For 9 crystals of space group Cm that contain oxygen, the formation energy and band gap were obtained from LDA calculations carried out in Quantum ESPRESSO, and the results are compiled below. Mean atomic masses were obtained from the formulae rather than from the calculations.

```
crystal     formation energy (eV/atom)  mean atomic mass (u)  band gap (eV)
In2Cd3SnO8                     -1.5813                  58.1          0.150
In2Cd3GeO8                     -1.6024                  54.8          0.291
In2Cd3SiO8                     -1.6613                  51.6          0.206
Mn2MoSnO7                      -1.7733                  39.7          0.279
Sc2Cd3SiO8                     -2.3794                  41.7          1.150
Al3In2CuO8                     -2.4599                  35.9          0.000
Ti3WO8                         -3.1027                  38.0          0.000
TiNbO4                         -3.1291                  34.1          0.000
Sc2TiSiO7                      -3.5957                  25.3          4.174
```

The mean atomic mass and the band gap of the listed crystals do not appear to be correlated in any clear way. A mean band gap of 1.843 eV is found for the 3 crystals that contain silicon, and of 0.120 eV for the others.